I ran PBEsol calculations in the unnamed plane-wave code on 9 indium-doped crystals that contain selenium to get their distance to the site's neighbours and change in volume per atom. The table gives the results.

\begin{tabular}{lrrrr}
\hline
crystal & crystal structure & defect & mean distance to neighbours (Å) & change in volume (\%) \\
\hline
MgH2SeO5 & C2/c & In-doped, cell of 36 atoms & 2.225 & 4.1 \\
Cu2ZnSnSe4 & I-42m & In-doped, cell of 40 atoms & 2.611 & 2.9 \\
CdSe & rock salt & In-doped, cell of 54 atoms & 2.781 & 0.3 \\
MgSe & rock salt & In-doped, cell of 54 atoms & 2.795 & 1.0 \\
CaPd5Se & P4/mmm & In-doped, cell of 28 atoms & 2.834 & -0.8 \\
ZnCd4Te4Se & I-4m2 & In-doped, cell of 50 atoms & 2.857 & 0.8 \\
Sc2GeTe2Se2 & Imm2 & In-doped, cell of 35 atoms & 2.906 & 1.1 \\
Sn2PbSe2S & P3m1 & In-doped, cell of 24 atoms & 2.955 & -0.9 \\
PbSe2 & I4/mcm & In-doped, cell of 24 atoms & 3.107 & -0.9 \\
\hline
\end{tabular}

Where the change in volume per atom is larger, the distance to the site's neighbours tends to be smaller, with some exceptions. In-doped Sc2GeTe2Se2 does not fit this: its change in volume per atom is larger than that of In-doped CdSe (1.1 % against 0.3 %), yet its distance to the site's neighbours is larger (2.906 Å against 2.781 Å).